This table contains 10 boron-doped crystals that contain nitrogen. Their distance to the site's neighbours, change in volume per atom and density of states near the Fermi level were computed with PBE in Quantum ESPRESSO.

\begin{tabular}{lrrrrr}
\hline
crystal & crystal structure & defect & mean distance to neighbours (Å) & change in volume (\%) & DOS within 0.4 eV of the Fermi level (states/eV per atom) \\
\hline
V3CN2 & P-3m1 & B-doped, cell of 24 atoms & 2.0958 & 0.608 & 0.712 \\
V2CN & P4/mmm & B-doped, cell of 32 atoms & 2.1151 & 0.513 & 0.669 \\
NbVCN & R3m & B-doped, cell of 28 atoms & 2.1538 & 0.488 & 0.471 \\
MoN & P6\_3mc & B-doped, cell of 32 atoms & 2.1862 & 0.601 & 0.459 \\
ZrTiN2 & P4/mmm & B-doped, cell of 32 atoms & 2.2338 & 1.205 & 0.417 \\
Ti2NbCN2 & P3m1 & B-doped, cell of 24 atoms & 2.1948 & 0.837 & 0.405 \\
Ti4CN3 & P4/mmm & B-doped, cell of 32 atoms & 2.1549 & 1.036 & 0.337 \\
NbMoCN & P6\_3mc & B-doped, cell of 32 atoms & 2.2473 & 0.660 & 0.310 \\
TaNbN2 & P-6m2 & B-doped, cell of 36 atoms & 2.2163 & 0.635 & 0.264 \\
Hf4C3N & R-3m & B-doped, cell of 32 atoms & 2.3383 & 0.642 & 0.154 \\
\hline
\end{tabular}

With 2.3383 Å, the distance to the site's neighbours of B-doped Hf4C3N is the largest in the table. That of B-doped V3CN2, 2.0958 Å, is the smallest. In most cases, the density of states near the Fermi level is lower where the distance to the site's neighbours is larger. One departure is seen for B-doped ZrTiN2, whose distance to the site's neighbours of 2.2338 Å is larger than the 2.1549 Å of B-doped Ti4CN3, while its density of states near the Fermi level of 0.417 states/eV per atom is higher than the 0.337 states/eV per atom of B-doped Ti4CN3. A mean distance to the site's neighbours of 2.1216 Å is found for the 3 crystals that contain vanadium. The others average 2.2245 Å.